### Minimum direct gaps across a set of crystals that contain oxygen

For 11 crystals that contain oxygen the table gives minimum direct gaps. The numbers were calculated with PBE, run in FLEUR. The atoms sit where a prior LDA relaxation put them. No calculation is needed for the mean atomic mass, since the formula fixes it.

```json
[
  {"crystal": "Al3GaO6", "structure": "R3", "minimum direct gap (eV)": 5.31, "mean atomic mass (u)": 24.67},
  {"crystal": "Mg2SiGeO6", "structure": "R3", "minimum direct gap (eV)": 5.17, "mean atomic mass (u)": 24.53},
  {"crystal": "Sr2HfSnO6", "structure": "I4/m", "minimum direct gap (eV)": 4.58, "mean atomic mass (u)": 56.84},
  {"crystal": "SrAs2O6", "structure": "P-31m", "minimum direct gap (eV)": 4.13, "mean atomic mass (u)": 37.05},
  {"crystal": "Mg4CdO5", "structure": "Immm", "minimum direct gap (eV)": 3.09, "mean atomic mass (u)": 28.96},
  {"crystal": "MgO", "structure": "Pm-3n", "minimum direct gap (eV)": 3.03, "mean atomic mass (u)": 20.15},
  {"crystal": "Li2MoSnO6", "structure": "R-3", "minimum direct gap (eV)": 2.80, "mean atomic mass (u)": 32.45},
  {"crystal": "LiNbO3", "structure": "R-3c", "minimum direct gap (eV)": 2.76, "mean atomic mass (u)": 29.57},
  {"crystal": "Zr2SnPbO6", "structure": "Pmm2", "minimum direct gap (eV)": 1.74, "mean atomic mass (u)": 60.44},
  {"crystal": "RbKSn2O3", "structure": "R-3m", "minimum direct gap (eV)": 0.92, "mean atomic mass (u)": 58.57},
  {"crystal": "CuAuO", "structure": "Cmme", "minimum direct gap (eV)": 0.20, "mean atomic mass (u)": 92.17}
]
```

Mean atomic mass and minimum direct gap roughly move against each other: where the mean atomic mass is higher, the minimum direct gap is mostly smaller. Take Sr2HfSnO6 and MgO: the mean atomic mass is higher for Sr2HfSnO6 (56.84 u against 20.15 u), but the minimum direct gap is larger (4.58 eV against 3.03 eV). The largest minimum direct gap belongs to Al3GaO6, at 5.31 eV, and the smallest minimum direct gap to CuAuO, at 0.20 eV.